This table contains the mean nearest-neighbour distance, Poisson's ratio and Young's modulus of 9 crystals of space group P-3m1. All values were obtained from calculations with PBEsol in VASP.

| crystal | mean nearest-neighbour distance (Å) | Poisson's ratio | Young's modulus (GPa) |
|---|---|---|---|
| GdY2N3 | 2.44 | 0.206 | 296 |
| Al3Pt2 | 2.51 | 0.288 | 212 |
| Mg3ZnGe2O8 | 1.85 | 0.326 | 127 |
| CuPdSn2 | 2.66 | 0.355 | 92 |
| Cd2SnS3 | 2.74 | 0.318 | 82 |
| SrCa2N2 | 2.46 | 0.308 | 80 |
| SrAg2S2 | 2.67 | 0.323 | 70 |
| Li2MgAg3 | 2.71 | 0.362 | 47 |
| Cs2MgCdBr6 | 2.91 | 0.376 | 11 |

- Among these crystals, the mean nearest-neighbour distance is largest for Cs2MgCdBr6 (2.91 Å) and smallest for Mg3ZnGe2O8 (1.85 Å).
- In most cases, a higher Young's modulus is accompanied by a smaller mean nearest-neighbour distance.
- CuPdSn2 departs from this tendency: its Young's modulus is higher than that of SrCa2N2 (92 GPa against 80 GPa), yet its mean nearest-neighbour distance is larger (2.66 Å against 2.46 Å).
- The same irregularity appears for Cd2SnS3 relative to SrAg2S2. Here Cd2SnS3 has the higher Young's modulus of the two, with 82 GPa against 70 GPa, and yet its mean nearest-neighbour distance is larger, amounting to 2.74 Å as against 2.67 Å for SrAg2S2.